# Mean nearest-neighbour distance and band gap of crystals that contain yttrium

For 14 crystals that contain yttrium, the table gives the mean nearest-neighbour distance and band gap as obtained from AM05 calculations carried out with VASP. No calculation enters the mean atomic mass. It follows from the formula of each crystal.

| crystal | mean nearest-neighbour distance (Å) | mean atomic mass (u) | band gap (eV) |
|---|---|---|---|
| Li2YB2C (I4/mmm) | 1.931 | 23 | 0.00 |
| YAl4BN6 (P3m1) | 1.839 | 24 | 2.09 |
| YAlBN3 (P3m1) | 1.788 | 28 | 1.67 |
| YScV2O8 (I-4) | 1.822 | 30 | 2.39 |
| YAl2InN4 (Cm) | 1.962 | 39 | 1.54 |
| YAl3 (Cu3Au type) | 2.981 | 42 | 0.00 |
| Y3GaN4 (R-3m) | 2.336 | 49 | 0.60 |
| Y2ScInN4 (P2/m) | 2.329 | 49 | 0.71 |
| YMg (CsCl type) | 3.264 | 57 | 0.00 |
| LaY3N4 (Pm-3m) | 2.484 | 58 | 0.00 |
| LaYN2 (P4/mmm) | 2.532 | 64 | 0.00 |
| Y2MgSe4 (spinel) | 2.669 | 74 | 1.27 |
| YMgAuPb (F-43m) | 3.088 | 129 | 0.00 |
| YPtSb (half-Heusler) | 2.825 | 135 | 0.39 |

On the whole, the mean nearest-neighbour distance is larger where the mean atomic mass is higher. LaY3N4 and YAl3 show that the rule can fail. The mean atomic mass is higher for LaY3N4 (58 u) than for YAl3 (42 u), whereas the mean nearest-neighbour distance is smaller for LaY3N4 (2.484 Å) than for YAl3 (2.981 Å).

With 57 u and 58 u, YMg and LaY3N4 are close in mean atomic mass, yet their mean nearest-neighbour distance is 3.264 Å and 2.484 Å respectively. Of the crystals listed, YMg has the largest mean nearest-neighbour distance, 3.264 Å, and YAlBN3 the smallest, 1.788 Å.